We calculated the density and volume per atom of 8 elemental crystals with SevenNet-l3i5 in SevenNet 0.13.0, and the table summarizes the results.

| crystal | structure | density (g/cm³) | volume per atom (Å³) |
|---|---|---|---|
| Rb | bcc | 1.47 | 96.644 |
| Ba | fcc | 3.56 | 63.980 |
| Th | bcc | 11.93 | 32.287 |
| Sn | hcp | 7.06 | 27.939 |
| In | bcc | 6.85 | 27.834 |
| Sb | hcp | 7.37 | 27.418 |
| W | bcc | 18.83 | 16.216 |
| Mo | fcc | 9.87 | 16.144 |

The density and the volume per atom tend to move in opposite directions here: a higher density usually comes with a smaller volume per atom. The trend does not hold for Th and In. The density is 11.93 g/cm³ for Th and 6.85 g/cm³ for In, while the volume per atom is 32.287 Å³ and 27.834 Å³ respectively, so the volume per atom of Th is larger. Looking at the volume per atom column, the largest value is 96.644 Å³ for Rb and the smallest is 16.144 Å³ for Mo.